Entries: 13 films with (11-20) faces. For each, ionisation energy, electron affinity and band gap as calculated with HSE06@PBE (GPAW). Geometry from a prior relaxation with LDA.

```
crystal          crystal structure   film  ionisation energy (eV)  electron affinity (eV)  band gap (eV)
Ga2AsP(11-20)                  R3m  5.8 Å                     5.5                   4.731            0.8
GaBP2(11-20)                   R3m  7.0 Å                     5.8                   4.326            1.4
Ba2PCl(11-20)                 R-3m  4.6 Å                     3.3                   1.457            1.9
ZnSiN2(11-20)                  R3m  4.5 Å                     6.5                   4.151            2.4
GaAlP2(11-20)                 P3m1  9.6 Å                     6.1                   3.696            2.4
ZnCdSe2(11-20)                 R3m  6.1 Å                     6.2                   3.590            2.6
ZnTe(11-20)               wurtzite  6.4 Å                     5.9                   3.266            2.7
Zn2CdSe3(11-20)               P3m1  8.1 Å                     6.3                   3.588            2.7
MgCdTe2(11-20)                P3m1  6.8 Å                     6.0                   3.041            3.0
Zn4SeS3(11-20)                P3m1  9.5 Å                     6.6                   3.049            3.6
MgCdS2(11-20)                 P3m1  4.0 Å                     7.1                   3.154            4.0
K2ICl(11-20)                  R-3m  9.1 Å                     6.0                   1.335            4.7
Na2BrCl(11-20)                R-3m  4.0 Å                     7.1                   1.807            5.3
```

Where the electron affinity is larger, the band gap is mostly smaller. Exception: ZnTe(11-20) has the larger electron affinity (3.266 eV vs 1.457 eV for Ba2PCl(11-20)), but its band gap is larger (2.7 eV vs 1.9 eV). The largest electron affinity belongs to Ga2AsP(11-20) (4.731 eV) and the smallest to K2ICl(11-20) (1.335 eV). 3 crystals contain chlorine. Their mean electron affinity is 1.533 eV, against 3.659 eV for the rest.